The table below lists the transverse speed of sound, Poisson's ratio and density of 11 crystals that contain chlorine, as calculated with PBE in VASP 6.6.1.

```
crystal,structure,transverse speed of sound (km/s),Poisson's ratio,density (g/cm³)
Na4ClF3,Pm-3m,3.05,0.24,2.380
RbCl,rock salt,1.70,0.27,2.671
K2AlAgCl6,Fm-3m,1.84,0.35,2.715
RbKHfCl6,F-43m,1.32,0.28,3.117
BaSrCl4,P4/mmm,1.92,0.33,3.247
Cs2LiLaCl6,Fm-3m,1.55,0.31,3.255
CsRbInAgCl6,F-43m,1.55,0.35,3.645
CsSnI2Cl,Pmmm,1.18,0.34,4.082
TlHgCl3,cubic perovskite,1.24,0.37,5.597
Ag2ClF,P4/mmm,1.00,0.44,5.937
Ag2Cl,CdI2 type,1.33,0.39,6.974
```

The density ranges from 2.380 g/cm³ for Na4ClF3 to 6.974 g/cm³ for Ag2Cl. A higher density is, for the most part, accompanied by a higher Poisson's ratio. Cs2LiLaCl6 departs from this trend. Its density is higher than that of K2AlAgCl6 (3.255 g/cm³ against 2.715 g/cm³), yet its Poisson's ratio is lower (0.31 against 0.35). Of the crystals in the table, 4 contain silver. Their mean density is 4.818 g/cm³, while that of the remaining crystals is 3.478 g/cm³.